For 14 crystals that contain fluorine I ran rev-vdW-DF2 calculations in VASP. The table gives the resulting mean nearest-neighbour distance, band gap and density. The mean atomic mass is not a calculated result. It follows from the formula.

\begin{tabular}{lrrrrr}
\hline
crystal & structure & mean nearest-neighbour distance (Å) & band gap (eV) & mean atomic mass (u) & density (g/cm³) \\
\hline
Al2SbF & P-6m2 & 2.545 & 0.00 & 49 & 4.09 \\
HgF & zinc blende & 2.433 & 0.00 & 110 & 8.22 \\
VFeS2F2 & Pmm2 & 2.111 & 0.00 & 35 & 4.02 \\
TlSbPF & R3m & 2.618 & 0.00 & 94 & 6.64 \\
GePbI2F2 & R-3m & 2.800 & 1.40 & 95 & 6.16 \\
PbF4 & I4/mmm & 2.067 & 1.82 & 57 & 6.32 \\
WO2F2 & Cmcm & 1.822 & 2.47 & 51 & 6.51 \\
CdF2 & Pnnm & 2.232 & 2.79 & 50 & 5.31 \\
TlF & Pbcm & 2.475 & 2.91 & 112 & 8.61 \\
SnH4N2F2 & C2/m & 1.321 & 3.02 & 21 & 3.68 \\
SnPbF4 & P4/nmm & 2.300 & 3.40 & 67 & 6.86 \\
SnF2 & P2\_12\_12\_1 & 2.147 & 3.40 & 52 & 5.02 \\
MgSnF4 & Pmn2\_1 & 2.098 & 3.74 & 37 & 4.73 \\
CaClF & P4/nmm & 2.552 & 5.59 & 32 & 3.08 \\
\hline
\end{tabular}

The density and the mean atomic mass tend to rise together in this table. One exception: WO2F2 has a higher density than GePbI2F2, 6.51 g/cm³ against 6.16 g/cm³, but its mean atomic mass is lower, 51 u against 95 u. More room per atom explains the result. GePbI2F2 has heavier atoms than WO2F2, but a volume per atom of 25.7 Å³ against 13.0 Å³ makes it the less dense of the two. Compare TlSbPF and WO2F2: density 6.64 g/cm³ and 6.51 g/cm³, nearly equal. Mean atomic mass 94 u and 51 u, clearly apart. Of all entries, TlF has the highest density (8.61 g/cm³) and CaClF the lowest (3.08 g/cm³).

Calculations of this kind do not show whether all of these crystals can be made. Some exist only on paper.